Density, minimum direct gap and volume per atom across crystals that contain cadmium

The table collects PBE+U results from VASP 6.6.1 for the density, minimum direct gap and volume per atom of 7 crystals that contain cadmium. The mean atomic mass is fixed by the formula and needs no calculation.

<table>
<tr><th>crystal</th><th>density (g/cm³)</th><th>minimum direct gap (eV)</th><th>mean atomic mass (u)</th><th>volume per atom (Å³)</th></tr>
<tr><td>CdPb2SeS2 (P3m1)</td><td>7.2</td><td>0.7</td><td>111.65</td><td>25.709</td></tr>
<tr><td>CdSe (zinc blende)</td><td>5.3</td><td>0.5</td><td>95.69</td><td>29.820</td></tr>
<tr><td>CdGeP2 (I-42d)</td><td>4.4</td><td>0.6</td><td>61.75</td><td>23.223</td></tr>
<tr><td>ZnCdO2 (P-4m2)</td><td>6.2</td><td>0.2</td><td>52.45</td><td>14.160</td></tr>
<tr><td>ZnCdO2 (P3m1)</td><td>6.1</td><td>0.2</td><td>52.45</td><td>14.257</td></tr>
<tr><td>Zn3CdO4 (P3m1)</td><td>6.0</td><td>0.4</td><td>46.57</td><td>12.923</td></tr>
<tr><td>BeCdF4 (Cmmm)</td><td>4.7</td><td>4.0</td><td>32.90</td><td>11.677</td></tr>
</table>

Crystals with a larger volume per atom tend to have a higher mean atomic mass as well, although the trend is not strict. CdSe departs from this trend: its volume per atom is larger than that of CdPb2SeS2 (29.820 Å³ against 25.709 Å³), yet its mean atomic mass is lower (95.69 u against 111.65 u).